**Table: work function and density of states near the Fermi level of sheets that contain tellurium**

Here are work function and density of states near the Fermi level for 6 sheets that contain tellurium. None of these are measured. They were calculated with optB86b-vdW in VASP 6.6.1. The crystal structures were relaxed beforehand with PBE+D3(BJ).

```
crystal	form	work function (eV)	DOS within 0.2 eV of the Fermi level (states/eV per atom)
W4Te7Se	single layer	4.49	0.20
WMoTe4	2 layers	4.62	0.24
VTe2	3 layers	4.80	0.74
WTe2	2 layers	4.59	0.19
ZrTeSe	single layer	5.03	0.27
HfTaTe2S2	2 layers	4.81	0.51
```

The work function ranges from 4.49 eV for W4Te7Se to 5.03 eV for ZrTeSe. Density of states near the Fermi level and work function tend to go together. Where the density of states near the Fermi level is higher, the work function is usually larger too.

The tendency does not hold for VTe2 and ZrTeSe. The density of states near the Fermi level is 0.74 states/eV per atom for VTe2 and 0.27 states/eV per atom for ZrTeSe. The work function is 4.80 eV for VTe2 and 5.03 eV for ZrTeSe, so smaller for VTe2. Consider the 3 crystals that contain tungsten. On average their work function is 4.57 eV. The remaining crystals average 4.88 eV.